### Table of maximum gap near the Fermi level, maximum shift of a host atom and defect formation energy for point defects in crystals that contain hafnium

Using the unnamed code with r2SCAN+D3(BJ)-ATM, maximum gap near the Fermi level, maximum shift of a host atom and defect formation energy were computed for 7 point defects in crystals that contain hafnium, and these values make up the table below.

```
crystal        crystal structure                                      defect  max. gap near the Fermi level (eV)  max. shift of a host atom (Å)  defect formation energy (eV)
HfPtSi              half-Heusler                Pt vacancy, cell of 23 atoms                                0.75                          0.276                          3.29
Zr2HfTiO8                    I-4                Ti vacancy, cell of 47 atoms                                2.20                          0.166                         15.82
ZrHf2TiO8                  P-42m           Cu interstitial, cell of 49 atoms                                2.38                          0.137                          4.79
ThHf2O6                    P-31m                 O vacancy, cell of 26 atoms                                3.10                          0.074                          7.23
Hf2SeS3                     P3m1            S interstitial, cell of 25 atoms                                1.03                          1.042                          1.31
Hf5Se9S                     P3m1            O interstitial, cell of 46 atoms                                0.48                          2.593                         -1.63
Zr2HfTiSi4O16                 C2  Si vacancy (site 1 of 3), cell of 23 atoms                                1.63                          0.206                         13.85
```

At the top of the range stands the O vacancy in ThHf2O6, with a maximum gap near the Fermi level of 3.10 eV. At the bottom stands the O interstitial in Hf5Se9S, with 0.48 eV. As a rule, though not without exceptions, a larger maximum shift of a host atom goes with a smaller maximum gap near the Fermi level in this table. The S interstitial in Hf2SeS3 runs against this trend. Its maximum shift of a host atom is larger than that of the Pt vacancy in HfPtSi (1.042 Å against 0.276 Å), yet its maximum gap near the Fermi level is larger (1.03 eV against 0.75 eV). If only the 4 crystals that contain oxygen are taken, the mean maximum gap near the Fermi level is 2.33 eV. Without them it is 0.75 eV. Here the defects carry no charge, and the energies assume atoms are exchanged with the pure elements.